Here we look at 12 crystals of space group R3 that contain oxygen. For each one, the mean nearest-neighbour distance, bulk modulus and elastic constant C11 were calculated with PET-OMat-S, using UPET 0.3.1.

| crystal | mean nearest-neighbour distance (Å) | bulk modulus (GPa) | C11 (GPa) |
|---|---|---|---|
| TiCr3O6 | 1.99 | 166 | 290.35 |
| CoNi2TeO6 | 1.99 | 154 | 275.46 |
| Li2ZrMoO6 | 1.95 | 103 | 182.46 |
| Al2FeBiO6 | 1.96 | 164 | 324.09 |
| BaHfAl2O6 | 2.00 | 141 | 321.81 |
| Cr2InBiO6 | 2.08 | 152 | 258.90 |
| HfNi2SnO6 | 2.05 | 160 | 283.98 |
| Sc2AlFeO6 | 1.97 | 178 | 325.91 |
| SrMnFeSbO6 | 2.04 | 116 | 225.04 |
| Co3TeO6 | 2.00 | 146 | 247.75 |
| ZrFe2PbO6 | 2.06 | 131 | 245.84 |
| WGe3Pb3O12 | 1.88 | 27 | 37.00 |

- The bulk modulus ranges from 27 GPa for WGe3Pb3O12 up to 178 GPa for Sc2AlFeO6.
- As a rule, crystals with a higher bulk modulus also have a higher elastic constant C11, though there are exceptions.
- Not every pair follows this. The elastic constant C11 of CoNi2TeO6 (275.46 GPa) is lower than that of BaHfAl2O6 (321.81 GPa), even though CoNi2TeO6 has a higher bulk modulus, 154 GPa against 141 GPa.